We calculated the Poisson's ratio and shear modulus of 16 crystals with the fluorite structure with PET-OMat-S, using UPET, and collected the results in the table below.

```
crystal	Poisson's ratio	shear modulus (GPa)
LuH2	0.229	58.43
ScH2	0.282	47.84
LaH2	0.282	31.36
MnAl2	0.292	42.10
ZrO2	0.307	104.49
NbH2	0.329	74.37
CoGe2	0.345	44.79
NiSi2	0.373	39.30
SnO2	0.384	44.00
CuSn2	0.385	16.33
NiGe2	0.396	24.22
TiAl2	0.405	15.16
NiCu2	0.418	20.55
RuGe2	0.419	21.13
CoCu2	0.450	11.14
PtSn2	0.474	4.79
```

Crystals with a higher shear modulus tend to have a lower Poisson's ratio. CoGe2 and LaH2 are an exception. CoGe2 has a higher shear modulus than LaH2 (44.79 GPa and 31.36 GPa), but a higher Poisson's ratio (0.345 and 0.282).